# Crystals of space group P4/m that contain tungsten: formation energy, band gap and lattice parameter a

For 8 crystals of space group P4/m that contain tungsten, I calculated the formation energy, band gap and lattice parameter a with PBEsol in the unnamed plane-wave code. The results are in the table below. The mean atomic mass in the table is not a result of the calculations. It follows directly from the formula.

| crystal | formation energy (eV/atom) | band gap (eV) | a (Å) | mean atomic mass (u) |
|---|---|---|---|---|
| Ga3W2 | 0.213 | 0.0 | 6.46 | 115 |
| ReWS6 | -0.244 | 0.0 | 5.96 | 70 |
| Li2WPbO6 | -1.656 | 0.2 | 5.50 | 50 |
| Li2WGeO6 | -1.976 | 1.7 | 5.16 | 37 |
| Li2WSiO6 | -2.272 | 1.7 | 5.02 | 32 |
| Li2TiWO6 | -2.436 | 1.6 | 5.25 | 34 |
| Li2ZrWO6 | -2.488 | 2.2 | 5.42 | 38 |
| Li2HfWO6 | -2.513 | 2.2 | 5.40 | 47 |

In the table, Ga3W2 has the largest lattice parameter a and Li2WSiO6 the smallest lattice parameter a, with values of 6.46 Å and 5.02 Å respectively. The lattice parameter a and the mean atomic mass tend to rise together: crystals with a larger lattice parameter a mostly show a higher mean atomic mass. An exception can be seen in Li2TiWO6, whose lattice parameter a (5.25 Å) is larger than that of Li2WGeO6 (5.16 Å), while its mean atomic mass (34 u) is lower than that of Li2WGeO6 (37 u). The lattice parameter a shows no steady trend down the group in the series Li2TiWO6 5.25 Å, Li2ZrWO6 5.42 Å, Li2HfWO6 5.40 Å.